Using VASP 6.6.1 and r2SCAN+rVV10, we obtained the volume per atom, density and band gap of 14 crystals that contain scandium, listed in the table that follows. We include the mean atomic mass for reference. It is obtained from the formula, not computed.

| crystal | mean atomic mass (u) | volume per atom (Å³) | density (g/cm³) | band gap (eV) |
|---|---|---|---|---|
| ScGe2BiTe4Se (Cm) | 109.8 | 29.898 | 6.1 | 0.7 |
| Sc4GeTe7 (P-3m1) | 95.5 | 29.608 | 5.4 | 0.7 |
| Sc2Ge2Te4Se (Cm) | 91.6 | 28.058 | 5.4 | 0.9 |
| ScInTeSe2 (R3m) | 89.1 | 26.729 | 5.5 | 0.6 |
| Sc2Ge3Te4Se2 (R3m) | 88.7 | 26.858 | 5.5 | 0.0 |
| ScAgBr4 (P2/m) | 78.7 | 28.385 | 4.6 | 1.7 |
| ScNiGe (P-62m) | 58.8 | 15.264 | 6.4 | 0.0 |
| BaScO2F (P4/mmm) | 46.7 | 14.362 | 5.4 | 3.6 |
| Sc2Ge2O5 (P-3m1) | 35.0 | 12.855 | 4.5 | 1.1 |
| YScAl2N4 (Pmmm) | 30.5 | 10.989 | 4.6 | 1.2 |
| ScBP2 (P-3m1) | 29.4 | 15.043 | 3.2 | 0.0 |
| ScAl3N4 (Pm-3m) | 22.7 | 9.165 | 4.1 | 2.6 |
| ScBN2 (Aem2) | 20.9 | 9.735 | 3.6 | 0.0 |
| ScBN2 (P-62m) | 20.9 | 10.719 | 3.2 | 0.0 |

The mean density is 3.3 g/cm³ among the 3 entries that contain boron and 5.2 g/cm³ among those that do not. Crystals with a higher mean atomic mass mostly show a higher density too, although not every pair need follow this. The trend does not hold for Sc4GeTe7 and ScNiGe. Although the mean atomic mass of Sc4GeTe7 is higher (95.5 u versus 58.8 u), its density (5.4 g/cm³) is lower than that of ScNiGe (6.4 g/cm³). Sc4GeTe7 has heavier atoms than ScNiGe, yet it is less dense. The reason is the volume per atom, which is 29.608 Å³ for Sc4GeTe7 and 15.264 Å³ for ScNiGe.